# Debye temperature, Young's modulus and volume per atom calculated for crystals of three elements

The Debye temperature, Young's modulus and volume per atom shown here were obtained from LDA calculations in the unnamed plane-wave code for 13 crystals of three elements.

```
crystal                elastic Debye temperature (K)  Young's modulus (GPa)  volume per atom (Å³)
Ba4I7Cl (Pm)                                   137.4                     28                36.942
Ba2I2O (Ibam)                                  146.0                     29                33.048
BiPS4 (I-4)                                    168.7                     25                22.574
Y2Te2Se (P-6m2)                                172.8                     38                33.648
ScPdSn (half-Heusler)                          272.2                     98                20.451
HfWO4 (Cmmm)                                   397.1                    200                11.585
LiNiCu2 (P4/mmm)                               402.0                    141                10.523
Mn3ZnS4 (Pm-3m)                                426.1                    128                14.435
ZnIn2O4 (spinel)                               440.0                    170                12.273
MnGaCo2 (Heusler)                              491.2                    261                10.809
Al2CoCu (Cmmm)                                 527.8                    198                13.649
ScGaO3 (R-3)                                   624.8                    231                10.286
Si7SnC8 (F-43m)                                970.0                    402                10.760
```

Crystals with a higher Young's modulus tended to have a higher Debye temperature as well. An exception to this was HfWO4: its Young's modulus (200 GPa) was higher than that of Mn3ZnS4 (128 GPa), but its Debye temperature (397.1 K) was lower than that of Mn3ZnS4 (426.1 K).